# Survey of band gap, mean nearest-neighbour distance and density of states near the Fermi level across films with (110) faces that contain cadmium

The following 7 films with (110) faces that contain cadmium were calculated with r2SCAN. The program was VASP. The table shows their band gap, mean nearest-neighbour distance and density of states near the Fermi level.

```json
[
  {"crystal": "CdO(110)", "crystal structure": "rock salt", "film": "6.6 Å", "band gap (eV)": 0.000, "mean nearest-neighbour distance (Å)": 2.26, "DOS within 0.2 eV of the Fermi level (states/eV per atom)": 0.15},
  {"crystal": "ZnCdPt2(110)", "crystal structure": "P4/mmm", "film": "6.1 Å", "band gap (eV)": 0.000, "mean nearest-neighbour distance (Å)": 2.65, "DOS within 0.2 eV of the Fermi level (states/eV per atom)": 0.28},
  {"crystal": "LiCdPtSn(110)", "crystal structure": "F-43m", "film": "9.2 Å", "band gap (eV)": 0.000, "mean nearest-neighbour distance (Å)": 2.77, "DOS within 0.2 eV of the Fermi level (states/eV per atom)": 0.31},
  {"crystal": "Li2CdGe(110)", "crystal structure": "Heusler", "film": "4.5 Å", "band gap (eV)": 0.000, "mean nearest-neighbour distance (Å)": 2.79, "DOS within 0.2 eV of the Fermi level (states/eV per atom)": 0.28},
  {"crystal": "CdAg(110)", "crystal structure": "CsCl type", "film": "11.7 Å", "band gap (eV)": 0.000, "mean nearest-neighbour distance (Å)": 2.89, "DOS within 0.2 eV of the Fermi level (states/eV per atom)": 0.36},
  {"crystal": "Cd(110)", "crystal structure": "I4/mmm", "film": "13.6 Å", "band gap (eV)": 0.000, "mean nearest-neighbour distance (Å)": 2.92, "DOS within 0.2 eV of the Fermi level (states/eV per atom)": 0.29},
  {"crystal": "SrCd(110)", "crystal structure": "CsCl type", "film": "16.9 Å", "band gap (eV)": 0.000, "mean nearest-neighbour distance (Å)": 3.43, "DOS within 0.2 eV of the Fermi level (states/eV per atom)": 0.83}
]
```

The mean nearest-neighbour distance and the density of states near the Fermi level tend to rise together. Where the mean nearest-neighbour distance is larger, the density of states near the Fermi level is mostly higher too. Not every pair follows this. Li2CdGe(110) has a mean nearest-neighbour distance of 2.79 Å, and LiCdPtSn(110) one of 2.77 Å. The density of states near the Fermi level of Li2CdGe(110) is lower, however, at 0.28 states/eV per atom compared with 0.31 states/eV per atom. At the top of the range lies SrCd(110), with a mean nearest-neighbour distance of 3.43 Å. At the bottom lies CdO(110), with 2.26 Å.